**Computed transverse speed of sound, formation energy, Poisson's ratio and maximum zone-centre phonon frequency without LO shift for crystals that contain antimony**

The table that follows gathers 12 crystals that contain antimony together with their transverse speed of sound, formation energy, Poisson's ratio and maximum zone-centre phonon frequency without LO shift. The values are not measured but calculated, with PET-OMat-S as implemented in UPET.

```json
[
  {"crystal": "Na3SbSe4 (I-43m)", "transverse speed of sound (km/s)": 0.8, "formation energy (eV/atom)": -0.731, "Poisson's ratio": 0.42, "max. phonon at Γ, no LO shift (cm⁻¹)": 238.97},
  {"crystal": "SrHfSb2 (R-3m)", "transverse speed of sound (km/s)": 1.9, "formation energy (eV/atom)": -0.719, "Poisson's ratio": 0.28, "max. phonon at Γ, no LO shift (cm⁻¹)": 139.20},
  {"crystal": "LiCdSb (P6_3mc)", "transverse speed of sound (km/s)": 1.7, "formation energy (eV/atom)": -0.335, "Poisson's ratio": 0.27, "max. phonon at Γ, no LO shift (cm⁻¹)": 218.73},
  {"crystal": "ZnAlSbTe (R3m)", "transverse speed of sound (km/s)": 2.3, "formation energy (eV/atom)": -0.306, "Poisson's ratio": 0.26, "max. phonon at Γ, no LO shift (cm⁻¹)": 306.18},
  {"crystal": "GaNi2Sb (Pmn2_1)", "transverse speed of sound (km/s)": 2.0, "formation energy (eV/atom)": -0.236, "Poisson's ratio": 0.34, "max. phonon at Γ, no LO shift (cm⁻¹)": 233.84},
  {"crystal": "Al2In5Sb2P5 (R3m)", "transverse speed of sound (km/s)": 2.5, "formation energy (eV/atom)": -0.220, "Poisson's ratio": 0.28, "max. phonon at Γ, no LO shift (cm⁻¹)": 421.32},
  {"crystal": "Al3Ga2Sb4P (R3m)", "transverse speed of sound (km/s)": 2.6, "formation energy (eV/atom)": -0.190, "Poisson's ratio": 0.25, "max. phonon at Γ, no LO shift (cm⁻¹)": 408.37},
  {"crystal": "NiAuSb2 (P-3m1)", "transverse speed of sound (km/s)": 1.7, "formation energy (eV/atom)": -0.184, "Poisson's ratio": 0.36, "max. phonon at Γ, no LO shift (cm⁻¹)": 200.83},
  {"crystal": "In4SbAsP2 (R3m)", "transverse speed of sound (km/s)": 2.2, "formation energy (eV/atom)": -0.164, "Poisson's ratio": 0.27, "max. phonon at Γ, no LO shift (cm⁻¹)": 295.73},
  {"crystal": "In5Sb2As2P (R3m)", "transverse speed of sound (km/s)": 2.0, "formation energy (eV/atom)": -0.151, "Poisson's ratio": 0.29, "max. phonon at Γ, no LO shift (cm⁻¹)": 279.49},
  {"crystal": "AlSb2P3 (P-3m1)", "transverse speed of sound (km/s)": 2.9, "formation energy (eV/atom)": 0.013, "Poisson's ratio": 0.28, "max. phonon at Γ, no LO shift (cm⁻¹)": 270.16},
  {"crystal": "GaInSbN (P4/mmm)", "transverse speed of sound (km/s)": 2.2, "formation energy (eV/atom)": 0.656, "Poisson's ratio": 0.29, "max. phonon at Γ, no LO shift (cm⁻¹)": 267.28}
]
```

No crystal in the table exceeds AlSb2P3 in transverse speed of sound (2.9 km/s), and none falls below Na3SbSe4 (0.8 km/s). On the whole, crystals with a higher maximum zone-centre phonon frequency without LO shift also have a higher transverse speed of sound, although the rule is not without exceptions. A counterexample: Na3SbSe4 (maximum zone-centre phonon frequency without LO shift 238.97 cm⁻¹, transverse speed of sound 0.8 km/s) and SrHfSb2 (maximum zone-centre phonon frequency without LO shift 139.20 cm⁻¹, transverse speed of sound 1.9 km/s). The maximum zone-centre phonon frequency without LO shift of Na3SbSe4 is higher, yet its transverse speed of sound is lower. I have separated the 4 crystals that contain aluminium from the rest. Their mean transverse speed of sound is 2.6 km/s, against 1.8 km/s for the others.